**Maximum gap near the Fermi level and maximum atomic spin moment of point defects in crystals that contain nitrogen**

Below are 13 point defects in crystals that contain nitrogen. Their maximum gap near the Fermi level and maximum atomic spin moment were calculated using HSE06 as implemented in VASP 6.6.1. The crystal structures had been relaxed beforehand with r2SCAN.

| crystal | crystal structure | defect | max. gap near the Fermi level (eV) | max. spin moment of an atom (μB) |
|---|---|---|---|---|
| Li2MnN2 | P-3m1 | 6.25% C | 1.117 | 3.170 |
| InN | wurtzite | Re-doped, cell of 48 atoms | 0.623 | 1.473 |
| Zn3MoN4 | Pmn2_1 | O-doped, cell of 32 atoms | 2.190 | 0.743 |
| AlN | wurtzite | far pair of Na dopants, cell of 48 atoms | 2.625 | 0.529 |
| CuCSN | R3m | Ni-doped, cell of 32 atoms | 1.910 | 0.850 |
| Ge2SiN4 | I-42d | Ga-doped, cell of 28 atoms | 3.585 | 0.153 |
| Si3Sn3N8 | C2 | Ga-doped, cell of 28 atoms | 2.048 | 0.150 |
| GaAlN2 | P3m1 | 4.17% Si | 1.269 | 0.197 |
| MgCN2 | R-3m | Ge-doped, cell of 64 atoms | 1.805 | 0.313 |
| Cu3N | ReO3 type | 11.1% Si | 0.314 | 0.160 |
| Al3AsPN | Imm2 | N vacancy, cell of 29 atoms | 0.442 | 0.039 |
| SiGe5N8 | I-4 | Ga-doped, cell of 28 atoms | 3.227 | 0.165 |
| AlGaB4N6 | Pm | N vacancy (site 3 of 6), cell of 23 atoms | 2.433 | 0.302 |

Across these crystals, the maximum gap near the Fermi level shows no clear trend with the maximum atomic spin moment. Of these crystals, Li2MnN2 with 6.25% C has the largest maximum atomic spin moment, at 3.170 μB, whilst the N vacancy in Al3AsPN has the smallest maximum atomic spin moment, at 0.039 μB.